The table below lists the shear modulus, elastic constant C12, elastic constant C13 and Debye temperature of 16 crystals that contain cobalt, calculated with PET-OMat-S in UPET.

| crystal | shear modulus (GPa) | C12 (GPa) | C13 (GPa) | elastic Debye temperature (K) |
|---|---|---|---|---|
| Al4Co2RhRu (I4/mmm) | 113.2 | 89 | 116 | 567.4 |
| VCoNiSi3 (R3m) | 68.9 | 111 | 112 | 508.1 |
| TiNb3Co8 (P-4m2) | 108.7 | 107 | 140 | 501.1 |
| Co6WMo (P-6m2) | 132.0 | 166 | 130 | 497.8 |
| Co3C (R-3c) | 78.7 | 161 | 165 | 488.3 |
| TiCo6W (P-6m2) | 114.8 | 152 | 120 | 484.3 |
| CoRh (P-3m1) | 115.6 | 138 | 112 | 469.6 |
| TaCo6W (P4/mmm) | 128.8 | 178 | 176 | 464.5 |
| LuCo3P2 (P6/mmm) | 86.8 | 94 | 114 | 442.6 |
| AlCo2Ge2 (P-3m1) | 65.8 | 84 | 93 | 425.0 |
| Ga3Co2Ir (P4/mmm) | 69.4 | 156 | 141 | 354.7 |
| TiTaCo2 (P4/mmm) | 61.3 | 142 | 155 | 337.4 |
| Al4CoAs4Se (R3m) | 31.2 | 44 | 31 | 328.6 |
| ZnCo4Pb (P-6m2) | 28.9 | 141 | 55 | 235.9 |
| Ta2CoCu (P4/mmm) | 40.1 | 158 | 150 | 235.5 |
| CoCu2SiTe4 (I-42m) | 17.8 | 42 | 41 | 198.0 |

The shear modulus mostly rises along with the Debye temperature. VCoNiSi3 does not fit this tendency. Its Debye temperature is higher than that of TaCo6W (508.1 K against 464.5 K), yet its shear modulus is lower (68.9 GPa against 128.8 GPa).

The same break in the trend shows up for Al4Co2RhRu and Co6WMo. Although Al4Co2RhRu has the higher Debye temperature of the two (567.4 K versus 497.8 K), its shear modulus (113.2 GPa) is lower than that of Co6WMo (132.0 GPa). On average, the shear modulus comes to 125.2 GPa for the 3 crystals that contain tungsten and to 68.2 GPa for the remaining ones. The highest shear modulus belongs to Co6WMo, and the lowest to CoCu2SiTe4.